### Computed elastic constant C44 and elastic constant C11 for crystals that contain sulfur

The table lists elastic constant C44 and elastic constant C11 for 7 crystals that contain sulfur, calculated with PBEsol+D3(BJ) in GPAW.

```
crystal     structure  C44 (GPa)  C11 (GPa)
Hg2SeS          P-4m2      17.45      84.58
Cd2SeS          P-4m2      22.86      89.09
BeCdSeS          P3m1      22.93      90.79
TlCuS2          P-4m2      28.79     112.55
Li2S     antifluorite      37.64      91.15
Zn4SeS3         P-43m      46.27     107.19
ZnS       zinc blende      48.82     111.85
```

The table shows a tendency for elastic constant C11 to follow elastic constant C44. Crystals with a higher elastic constant C44 mostly have a higher elastic constant C11. Zn4SeS3 and TlCuS2 break the pattern. Elastic constant C44: 46.27 GPa for Zn4SeS3, 28.79 GPa for TlCuS2. Elastic constant C11: 107.19 GPa for Zn4SeS3, 112.55 GPa for TlCuS2, so the elastic constant C11 of Zn4SeS3 is lower.